Notes on volumes per atom of crystals that contain gallium

This table holds the volumes per atom of 9 crystals that contain gallium, calculated with WC in GPAW 26.7.0. The mean atomic mass in the table is not a calculated result. It follows from the formula.

```
crystal,mean atomic mass (u),volume per atom (Å³)
TiGa (P4/mmm),58.8,15.23
Li2Ga2Se3S (C2),52.8,22.46
GaInAsP (Pmm2),72.6,24.11
GaIn2BiSb2 (Imm2),125.3,33.49
Ga3P2N (P3m1),47.5,17.54
Ga3AlAs4 (P-43m),67.0,22.99
Ga4SbAs5 (I-4),77.5,25.01
Ga3InSbP3 (R3m),67.3,23.59
GaB3Sb4 (P-43m),73.6,20.22
```

As a rule in this table, a higher mean atomic mass goes together with a larger volume per atom. I note GaB3Sb4 against Ga3AlAs4 as an exception: the mean atomic mass is 73.6 u vs. 67.0 u, so the mean atomic mass of GaB3Sb4 is higher, while its volume per atom, 20.22 Å³, is smaller than the 22.99 Å³ I get for Ga3AlAs4. Of all entries, GaIn2BiSb2 comes out with the largest volume per atom (33.49 Å³). The smallest volume per atom is that of TiGa, at 15.23 Å³.